Table of band gaps for crystals of space group R-3c that contain oxygen

Calculations with PW91 in VASP were carried out for 6 crystals of space group R-3c that contain oxygen, and the resulting band gaps are tabulated below. The calculations were based on structures previously relaxed with PBE. The mean atomic mass column follows directly from the formula, not from the calculations.

| crystal | mean atomic mass (u) | band gap (eV) |
|---|---|---|
| LiNbO3 | 29.57 | 2.4 |
| YAlO3 | 32.78 | 5.0 |
| LiBiO3 | 52.78 | 0.6 |
| Zr3O | 72.42 | 0.0 |
| Cs6Cl4O | 86.84 | 2.1 |
| Hf3O | 137.87 | 0.0 |

A tendency is seen for the band gap to be smaller in crystals whose mean atomic mass is higher. This does not hold for YAlO3 and LiNbO3. The mean atomic mass of YAlO3 is higher, 32.78 u against 29.57 u, while its band gap is larger, 5.0 eV against 2.4 eV.